This table covers 9 crystals that contain manganese. Their maximum atomic spin moment, Fermi velocity and degree of spin polarisation near the Fermi level were calculated in VASP at the MS2 level. Before these calculations, the crystal structures were relaxed with PBEsol. Mean atomic masses come from the chemical formulas, not from the calculations.

\begin{tabular}{lrrrr}
\hline
crystal & max. spin moment of an atom (μB) & mean Fermi velocity (×10⁵ m/s) & degree of spin polarisation (\%) & mean atomic mass (u) \\
\hline
MnPd2As (Heusler) & 4.03 & 5.901 & 5 & 85.7 \\
MnAs (zinc blende) & 3.77 & 5.404 & 8 & 64.9 \\
MnTe (NiAs type) & 3.85 & 5.047 & 5 & 91.3 \\
MnGa2Co (P4/mmm) & 2.39 & 4.841 & 11 & 63.3 \\
MnWSeS (P3m1) & 3.61 & 4.366 & 3 & 87.5 \\
MnFe (CsCl type) & 2.64 & 4.103 & 81 & 55.4 \\
MnMoSeS (P3m1) & 1.56 & 4.049 & 16 & 65.5 \\
MnCoPb (half-Heusler) & 3.86 & 2.881 & 65 & 107.0 \\
MnCrSeS (P3m1) & 3.98 & 2.684 & 91 & 54.5 \\
\hline
\end{tabular}

- As the Fermi velocity rises, the degree of spin polarisation near the Fermi level mostly drops, though not in every case.
- MnAs runs against this trend: its Fermi velocity is higher than that of MnWSeS (5.404 ×10⁵ m/s against 4.366 ×10⁵ m/s), yet its degree of spin polarisation near the Fermi level, at 8 %, is higher than the 3 % of MnWSeS.
- Compare MnFe and MnMoSeS. Their Fermi velocities are close, 4.103 ×10⁵ m/s and 4.049 ×10⁵ m/s, yet their degrees of spin polarisation near the Fermi level are 81 % and 16 %.